Calculated density, minimum direct gap and formation energy for crystals of two elements

Calculations with r2SCAN in the unnamed code provide the density, minimum direct gap and formation energy of 15 crystals of two elements, which are given in the table below.

| crystal | structure | density (g/cm³) | minimum direct gap (eV) | formation energy (eV/atom) |
|---|---|---|---|---|
| Na3P | ReO3 type | 1.006 | 0.8 | -0.3208 |
| Mg3P2 | Ia-3 | 2.068 | 2.0 | -0.8233 |
| Si7Ge | P-43m | 2.734 | 0.6 | 0.0039 |
| CO2 | P6_222 | 3.036 | 7.2 | -0.6535 |
| Si3Sn | Fmm2 | 3.408 | 0.5 | 0.2075 |
| ZnP2 | Pna2_1 | 3.585 | 2.0 | -0.3276 |
| Sc2O3 | Pna2_1 | 3.717 | 4.8 | -3.7775 |
| Sc2O3 | Ia-3 | 3.851 | 4.4 | -3.8728 |
| CaSe2 | I4/mmm | 3.968 | 0.9 | -1.3582 |
| ZnS | zinc blende | 4.135 | 2.7 | -0.9980 |
| ScN | rock salt | 4.304 | 1.3 | -2.1983 |
| BaO2 | I4/mmm | 5.648 | 2.7 | -2.0883 |
| CuI | zinc blende | 5.791 | 1.7 | -0.3116 |
| ThO2 | I4_1/amd | 7.385 | 3.5 | -3.9365 |
| MoSn2 | P6_222 | 9.481 | 0.5 | 0.2249 |

The 5 crystals that contain oxygen have a mean minimum direct gap of 4.5 eV, while the others have one of 1.3 eV. As the formation energy increases, the minimum direct gap mostly decreases. Compare CO2 with ScN. The formation energy is higher for CO2 (-0.6535 eV/atom, against -2.1983 eV/atom), while the minimum direct gap of CO2 is larger (7.2 eV, against 1.3 eV).